# Elastic constant C12 and density for crystals that contain vanadium

This table holds 12 crystals that contain vanadium. Its columns give the elastic constant C12 and density. All values came from PET-OMat-S calculations in UPET.

```
crystal   structure  C12 (GPa)  density (g/cm³)
Ta2VC3          P-6      223.2           10.967
NbV4MoC6      P-6m2      180.5            6.537
TiV3Mo8       P-4m2      146.9            8.154
HfVRu2O8      P-4m2      146.7            6.157
Ta2VP3          P-6      139.8            8.203
ZrV2H4       I4_1/a      138.1            5.578
HfVSiC       P4/mmm      135.8            7.792
V4C3N         Pm-3m      129.5            5.885
Sr2VGaO6     P4/mmm      105.2            5.425
MgV2C2         P4mm       85.0            3.480
TaVS8          P422       36.0            4.524
VAl          P4/mmm       24.2            4.530
```

A higher elastic constant C12 generally went with a higher density. This was a tendency, not a strict rule. An exception appeared with NbV4MoC6. Its elastic constant C12 of 180.5 GPa exceeded the 139.8 GPa of Ta2VP3. Its density of 6.537 g/cm³ was nonetheless lower than that of Ta2VP3, which was 8.203 g/cm³.